I calculated the net spin moment per atom and volume per atom of 11 crystals of space group P-6m2 that contain nickel with PBE, using VASP 6.6.1, and the values are collected in the table below. The mean atomic mass I list is simply worked out from the formula of each crystal.

```
crystal	net moment per atom (μB)	mean atomic mass (u)	volume per atom (Å³)
Ba4In13Ni9	0.000	99	22.13
Zr2GaNi12Sn11	0.024	87	16.34
CoNiSeS	0.059	57	14.05
YCo4Ni	0.982	64	13.72
LuCo4Ni	0.992	78	13.39
Ga2Ni7Ge2	0.000	63	12.47
CoNi2Pd	0.839	71	12.21
Ti3GaNi12	0.000	57	11.59
Ti3AlNi12	0.000	55	11.55
Co2Ni2SiGe	0.119	56	11.30
Fe2CoNi	1.792	57	11.28
```

The spread in volume per atom is set by Ba4In13Ni9, at 22.13 Å³, and Fe2CoNi, at 11.28 Å³. As far as I can see, mean atomic mass and volume per atom tend to rise together here. CoNi2Pd and CoNiSeS don't fit the trend. Although CoNi2Pd has the higher mean atomic mass (71 u versus 57 u), its volume per atom is smaller: 12.21 Å³ against 14.05 Å³.